Calculated band gaps for a set of crystals that contain oxygen

Gathered in the table are 16 crystals that contain oxygen, together with their band gaps as calculated with FLEUR MaX-R8.1 using WC. The structures had been optimised beforehand with PBEsol, a different method from that of the present calculations. Mean atomic masses are included for reference and follow from the formulas rather than from any calculation.

```
crystal    structure  band gap (eV)  mean atomic mass (u)
TaWO4           Cmmm          0.000                  71.5
BaSbClO2        Cmcm          2.918                  65.3
LaSO            Cmce          1.358                  62.3
Nb2SnPbO6     P4/mmm          0.000                  60.8
NaBiO3           R-3          1.263                  56.0
LaFe2BiO6     P4/mmm          0.000                  55.6
TiTaO4          R-3m          0.000                  48.8
Ce2TiO6        P-3m1          1.113                  47.1
Sr2CoTeO6       I4/m          0.000                  45.8
LaScZnO4        I4mm          0.469                  44.7
CdCoO3        P4/mmm          0.000                  43.9
YNbO4          P-4m2          1.672                  41.0
NbCuO3           R3c          0.536                  40.9
LaAl2FeO6      Fm-3m          0.000                  34.5
ZrSiO4          Cmmm          1.390                  30.6
LiNbO3           R3c          3.483                  29.6
```

Across the table, the mean atomic mass and the band gap appear largely unrelated.